## The density and mean nearest-neighbour distance of crystals that contain gold

Using PBEsol as implemented in GPAW, the density and mean nearest-neighbour distance were computed for 17 crystals that contain gold. The table summarizes these values. The mean atomic mass is not a result of the calculations. It follows directly from the chemical formula.

| crystal | structure | mean atomic mass (u) | density (g/cm³) | mean nearest-neighbour distance (Å) |
|---|---|---|---|---|
| Ga4Au | Ccce | 95.17 | 8.62 | 2.625 |
| Li2AuAsS4 | P-42m | 51.75 | 4.16 | 2.298 |
| RbAu3PI | P3m1 | 139.04 | 7.38 | 2.608 |
| LiAlAgAu | F-43m | 84.69 | 8.97 | 2.731 |
| InAu4Sn | C2 | 170.23 | 14.60 | 2.846 |
| Y3Au2 | P4/mbm | 132.13 | 9.01 | 3.027 |
| InCu2Au2Sb | I4mm | 126.27 | 11.77 | 2.684 |
| MnAu | C2/m | 125.95 | 13.40 | 2.728 |
| NaAu2 | cubic Laves | 138.98 | 11.49 | 2.932 |
| LuInCuAu | F-43m | 137.58 | 12.42 | 2.880 |
| Au6GeSn | Pmm2 | 171.64 | 15.81 | 2.877 |
| LaAuBiSb | Pmm2 | 166.66 | 10.59 | 3.059 |
| RbAuI2Br | P-1 | 123.23 | 5.53 | 2.788 |
| TiAu4S4 | I-42m | 107.11 | 8.46 | 2.419 |
| AlAuTe2 | R3m | 119.79 | 6.60 | 2.636 |
| HfAu2 | I4/mmm | 190.81 | 17.53 | 2.883 |
| Co2Cu3AuSn6 | P312 | 101.48 | 9.22 | 2.561 |

- A higher mean atomic mass usually goes together with a larger mean nearest-neighbour distance in this table.
- The comparison of RbAu3PI with RbAuI2Br runs against this pattern. Although RbAu3PI has a higher mean atomic mass (139.04 u versus 123.23 u), its mean nearest-neighbour distance of 2.608 Å is smaller than that of RbAuI2Br (2.788 Å).
- Likewise, InAu4Sn has a higher mean atomic mass than Y3Au2 (170.23 u and 132.13 u, respectively), and yet its mean nearest-neighbour distance is smaller, with 2.846 Å compared with 3.027 Å.
- In this set, LaAuBiSb stands at the top in mean nearest-neighbour distance, with 3.059 Å, and Li2AuAsS4 at the bottom, with 2.298 Å.